Crystals of four elements: density, density of states near the Fermi level and volume per atom

The table lists the density, density of states near the Fermi level and volume per atom of 9 crystals of four elements, calculated with PBEsol in GPAW.

| crystal | structure | density (g/cm³) | DOS within 0.2 eV of the Fermi level (states/eV per atom) | volume per atom (Å³) |
|---|---|---|---|---|
| TiNbSi2Ge2 | C2 | 6.36 | 0.3 | 14.9 |
| Cu4AgPdSn2 | R3m | 9.73 | 0.3 | 15.1 |
| In2FeCu4W | R-3m | 10.55 | 0.8 | 14.2 |
| TaNb2PdSi4 | Pm | 8.05 | 0.4 | 15.1 |
| Mn2FeCoGe2 | P-6m2 | 8.70 | 0.7 | 11.8 |
| TaVSiGe | Pmm2 | 9.26 | 0.5 | 14.9 |
| Ti3MoSi3Ge | Pm | 5.63 | 0.6 | 14.6 |
| TaWSi2Ge2 | Amm2 | 10.70 | 0.3 | 14.7 |
| AlNiAgRu | F-43m | 9.00 | 1.1 | 13.6 |

Crystals with a larger volume per atom mostly have a lower density of states near the Fermi level. TaNb2PdSi4 goes against this tendency: its volume per atom is larger than that of TiNbSi2Ge2 (15.1 Å³ against 14.9 Å³), yet its density of states near the Fermi level is higher (0.4 states/eV per atom against 0.3 states/eV per atom). For the 5 crystals that contain silicon, the mean volume per atom comes to 14.8 Å³. The remaining crystals have a mean of 13.7 Å³.